Each of the 8 point defects in crystals that contain nickel below appears with its change in volume per atom, density of states near the Fermi level and distance to the site's neighbours. The values come from calculations with LDA in Quantum ESPRESSO.

<table>
<tr><th>crystal</th><th>crystal structure</th><th>defect</th><th>change in volume (%)</th><th>DOS within 0.4 eV of the Fermi level (states/eV per atom)</th><th>mean distance to neighbours (Å)</th></tr>
<tr><td>Ni2B</td><td>I4/mcm</td><td>25% S</td><td>6.8</td><td>0.45</td><td>2.185</td></tr>
<tr><td>Ni3S2</td><td>R32</td><td>25% Cl, −3% biaxial strain in the (0001) plane</td><td>1.0</td><td>0.55</td><td>2.278</td></tr>
<tr><td>Ni</td><td>fcc</td><td>12.5% In</td><td>10.0</td><td>1.30</td><td>2.499</td></tr>
<tr><td>NiPdSi2</td><td>Pmm2</td><td>25% C</td><td>-3.1</td><td>0.33</td><td>2.508</td></tr>
<tr><td>NiCu9Pt2</td><td>P4/mmm</td><td>5.56% Mn</td><td>0.6</td><td>0.43</td><td>2.531</td></tr>
<tr><td>AlNiCu2</td><td>P2/m</td><td>25% Au, +3.6% biaxial strain in the (010) plane</td><td>3.9</td><td>0.45</td><td>2.598</td></tr>
<tr><td>NiAg5Sn2</td><td>Pmm2</td><td>25% Ge</td><td>-0.9</td><td>0.32</td><td>2.791</td></tr>
<tr><td>Al6NiAg2Pt</td><td>Cm</td><td>16.7% Si</td><td>-0.7</td><td>0.26</td><td>2.812</td></tr>
</table>

At the top of the range in density of states near the Fermi level stands Ni with 12.5% In with 1.30 states/eV per atom. At the bottom stands Al6NiAg2Pt with 16.7% Si with 0.26 states/eV per atom. A higher density of states near the Fermi level usually goes with a larger change in volume per atom, although the trend is not strict. Compare NiPdSi2 with 25% C with Al6NiAg2Pt with 16.7% Si: the density of states near the Fermi level of NiPdSi2 with 25% C, 0.33 states/eV per atom, exceeds that of Al6NiAg2Pt with 16.7% Si, 0.26 states/eV per atom, yet the change in volume per atom of NiPdSi2 with 25% C, -3.1 %, is smaller than the -0.7 % of Al6NiAg2Pt with 16.7% Si.